## Calculated values for crystals of two elements: maximum zone-centre phonon frequency without LO shift and electron–phonon coupling constant

The table that follows gives calculated values of maximum zone-centre phonon frequency without LO shift and electron–phonon coupling constant for 13 crystals of two elements. All calculations were run in the unnamed code with PBEsol.

```
crystal             max. phonon at Γ, no LO shift (cm⁻¹)  electron–phonon coupling λ
Lu4O (Pm-3m)                                      293.71                         0.7
Ti3Cu (Pm-3n)                                     297.78                         0.6
NiTe (NiAs type)                                  216.13                         0.5
YIn3 (Cu3Au type)                                 166.32                         0.5
Nb2Mo (P-3m1)                                     209.43                         0.5
PdSn (NiAs type)                                  223.34                         0.5
AlAu5 (P-62m)                                     196.29                         0.5
Al7Ag (Cmmm)                                      324.19                         0.4
AgPt3 (Cu3Au type)                                205.45                         0.3
TiAl3 (Cu3Au type)                                352.41                         0.3
AlPd7 (Fm-3m)                                     252.48                         0.3
LuAl3 (Cu3Au type)                                291.40                         0.3
ZrRu (CsCl type)                                  189.65                         0.2
```

Across these crystals, maximum zone-centre phonon frequency without LO shift and electron–phonon coupling constant appear to vary independently of one another. Of the crystals listed, TiAl3 has the highest maximum zone-centre phonon frequency without LO shift, at 352.41 cm⁻¹, and YIn3 the lowest, at 166.32 cm⁻¹. Of the crystals listed, 5 contain aluminium. Their mean maximum zone-centre phonon frequency without LO shift is 283.35 cm⁻¹, against 225.23 cm⁻¹ for the remainder.